This table covers entropy at 298 K and Young's modulus for 16 crystals of four elements. The numbers come from calculations. They were run in UPET with PET-OMAD-S.

```
crystal              entropy at 298 K (J/(K·mol of atoms))  Young's modulus (GPa)
Na3ScIn2S6 (C2/m)                                    31.54                     75
CsK2La3S6 (C2/m)                                     39.23                     49
In2CuAgTe4 (I-4)                                     45.82                     43
AlGa2InP4 (P-4m2)                                    27.26                     98
Sr2H2BrCl (P4mm)                                     28.39                     53
BaAgTeF (P4/nmm)                                     44.38                     42
Sc4NiPd3Sb4 (P-43m)                                  33.59                    127
Sr6SnPbO2 (Fm-3m)                                    40.37                     86
AlIn2Sb2As (I-4m2)                                   38.91                     62
ZrHfNi4Si4 (Cmmm)                                    25.70                    174
TiNiRuSi2 (I-4m2)                                    26.04                    165
LaYNb2O8 (C2)                                        20.67                    135
Li4Mg3ZnAs4 (P-43m)                                  27.91                     83
AlIn2Cu3O6 (C2/m)                                    21.33                    144
Al2GaPN2 (Cm)                                        16.61                    198
Al3NiIrRu (P4mm)                                     25.44                    271
```

Among these crystals, Al3NiIrRu has the highest Young's modulus. BaAgTeF has the lowest one. The Young's modulus and the entropy at 298 K tend to move in opposite directions. A higher Young's modulus usually comes with a lower entropy at 298 K.

Not every pair fits. Sr6SnPbO2 has the higher Young's modulus, 86 GPa compared with 53 GPa for Sr2H2BrCl. Its entropy at 298 K, 40.37 J/(K·mol of atoms), is higher than the 28.39 J/(K·mol of atoms) of Sr2H2BrCl. Sc4NiPd3Sb4 and Li4Mg3ZnAs4 break the tendency too. Sc4NiPd3Sb4 has the higher Young's modulus, with 127 GPa against 83 GPa. Yet its entropy at 298 K is higher. It is 33.59 J/(K·mol of atoms), against 27.91 J/(K·mol of atoms) for Li4Mg3ZnAs4. Split the table into two groups. The 4 crystals that contain nickel have a mean Young's modulus of 184 GPa. The rest average 89 GPa.